The table lists elastic constant C33 and mean nearest-neighbour distance for 17 crystals that contain selenium, calculated with Stillinger-Weber in LAMMPS 22 Jul 2025.

```
crystal             C33 (GPa)  mean nearest-neighbour distance (Å)
Hg5Te3Se2 (I-4m2)          61                                2.708
Cd3HgTe2SeS (P3m1)         88                                2.637
Zn4Cd4Te7Se (P3m1)         83                                2.626
Hg3TeSeS (P3m1)            82                                2.625
Cd6TeSe4S (P3m1)           99                                2.611
Hg8Te2Se3S3 (P3m1)         85                                2.600
Cd6Te2SeS3 (P3m1)         100                                2.585
Cd5TeSeS3 (R3m)           106                                2.564
Cd2SeS (I-42d)             97                                2.556
Zn3CdTe2Se2 (P3m1)        109                                2.552
Hg7Se2S5 (R3m)             99                                2.551
Cd3SeS2 (P3m1)            115                                2.539
Zn3TeSe2 (I-4m2)           97                                2.501
Zn4TeSe3 (P3m1)           104                                2.477
Zn5TeSe2S2 (R3m)          124                                2.423
Zn5HgSe3S3 (P3m1)         133                                2.409
Zn2SeS (R3m)              150                                2.383
```

The largest value of elastic constant C33 is found for Zn2SeS, the smallest for Hg5Te3Se2. The two values are 150 GPa and 61 GPa. A larger mean nearest-neighbour distance is mostly accompanied by a lower elastic constant C33.

Cd5TeSeS3 and Zn3TeSe2 deviate from this tendency. Cd5TeSeS3 has the larger mean nearest-neighbour distance of the two (2.564 Å against 2.501 Å), yet its elastic constant C33 is higher than that of Zn3TeSe2 (106 GPa against 97 GPa). Mean elastic constant C33: 95 GPa for the 12 crystals that contain tellurium, 119 GPa for the remaining crystals.